## Selenium vacancies and their calculated maximum shift of a host atom and maximum gap near the Fermi level

We calculated the maximum shift of a host atom and maximum gap near the Fermi level of 9 selenium vacancies using r2SCAN+D3(BJ) as implemented in the unnamed plane-wave code, and the results are collected in the following table.

```
crystal	crystal structure	defect	max. shift of a host atom (Å)	max. gap near the Fermi level (eV)
Hf3Se5S	Cm	Se vacancy (site 1 of 5), cell of 26 atoms	0.30	1.4
W2Se3S	P3m1	Se vacancy (site 1 of 3), cell of 23 atoms	0.09	0.7
Sb6Te4Se4S	Cm	Se vacancy (3-fold site), cell of 29 atoms	0.60	0.6
Bi2TeSe2	R-3m	Se vacancy, cell of 34 atoms	0.13	0.5
Mo2SeS3	Pm	Se vacancy, cell of 35 atoms	0.11	0.5
WSeS	Pm	Se vacancy (site 2 of 4), cell of 23 atoms	0.08	0.4
Zr2Hf3Se7S3	P3m1	Se vacancy (site 2 of 7), cell of 44 atoms	0.33	0.3
TeSe	P2	Se vacancy (next to 1 Se and 1 Te), cell of 23 atoms	0.27	0.3
Mo4Se5S3	Cm	Se vacancy (site 2 of 5), cell of 23 atoms	0.09	0.3
```

Within this table, the maximum gap near the Fermi level and the maximum shift of a host atom show no clear relation to each other.